For 11 crystals with the spinel structure that contain selenium, the table shows lattice parameter a and band gap. These are results of PBE calculations run in VASP.

| crystal | a (Å) | band gap (eV) |
|---|---|---|
| ZnFe2Se4 | 10.238 | 0.000 |
| Cr2CuSe4 | 10.407 | 0.000 |
| Cr2CdSe4 | 10.867 | 0.380 |
| V2ZnSe4 | 10.631 | 0.000 |
| Y2MnSe4 | 11.597 | 0.615 |
| Al2CdSe4 | 10.964 | 1.241 |
| LiMn2Se4 | 10.576 | 0.000 |
| Y2ZnSe4 | 11.530 | 0.248 |
| Y2CdSe4 | 11.802 | 0.619 |
| Co2CuSe4 | 10.029 | 0.000 |
| Y2MgSe4 | 11.682 | 1.318 |

On the whole, the band gap is larger where the lattice parameter a is larger. Y2MnSe4 goes against this. Its lattice parameter a is larger than that of Al2CdSe4 (11.597 Å against 10.964 Å), yet its band gap is smaller (0.615 eV against 1.241 eV). The band gaps here come from PBE, which usually gives smaller values than measurement.